We calculated the volume per atom and density of 12 crystals of space group P4/mmm with rigid-ion Morse in LAMMPS 22 Jul 2025, and the results are listed below. We did not calculate the mean atomic mass. It is simply worked out from the chemical formula.

```
crystal	mean atomic mass (u)	volume per atom (Å³)	density (g/cm³)
BaSrZrSnO6	53.09	14.2	6.213
SrZnO2	46.25	13.9	5.514
Ba3ZrTi2O9	49.53	13.5	6.076
BaCaSn2O6	51.08	13.5	6.291
Sr2ZrTiO6	41.03	13.2	5.157
CaMgO2	24.10	12.0	3.342
Sr2CaTi3O9	33.53	11.8	4.699
BaZrFe2O6	43.62	11.5	6.282
Zr3TiO8	37.46	10.8	5.764
LiScZn2O4	30.83	10.7	4.777
ZrTiO4	33.85	10.5	5.329
MnNiO2	36.41	10.0	6.018
```

As a rule of thumb, the mean atomic mass tends to be higher where the volume per atom is larger. There are exceptions. CaMgO2 goes against this: its volume per atom is larger than that of MnNiO2 (12.0 Å³ against 10.0 Å³), yet its mean atomic mass is lower (24.10 u against 36.41 u). The volume per atom ranges from 10.0 Å³ for MnNiO2 up to 14.2 Å³ for BaSrZrSnO6. The 4 crystals that contain strontium have a mean volume per atom of 13.3 Å³. The others average 11.6 Å³.